The table lists the density and lattice parameter c of 7 crystals of space group P4/mbm, which we calculate with AM05 in SIESTA.

| crystal | density (g/cm³) | c (Å) |
|---|---|---|
| Li2Pb5 | 9.330 | 3.2807 |
| Ti2WSi2 | 7.718 | 3.4158 |
| LiTaO3 | 6.907 | 3.9208 |
| Li2Sn5 | 6.189 | 3.1208 |
| Li2Ge5 | 5.333 | 2.7970 |
| Li2Ga5 | 5.234 | 2.8077 |
| Ca3In2 | 3.752 | 3.9838 |

At 9.330 g/cm³, the density of Li2Pb5 exceeds that of every other crystal here, and at 3.752 g/cm³, the density of Ca3In2 falls below all the rest. In this table, the density and the lattice parameter c show no clear relation. Replacing the element by the next one down its group, as in Li2Ge5 5.333 g/cm³, Li2Sn5 6.189 g/cm³, Li2Pb5 9.330 g/cm³, increases the density each time.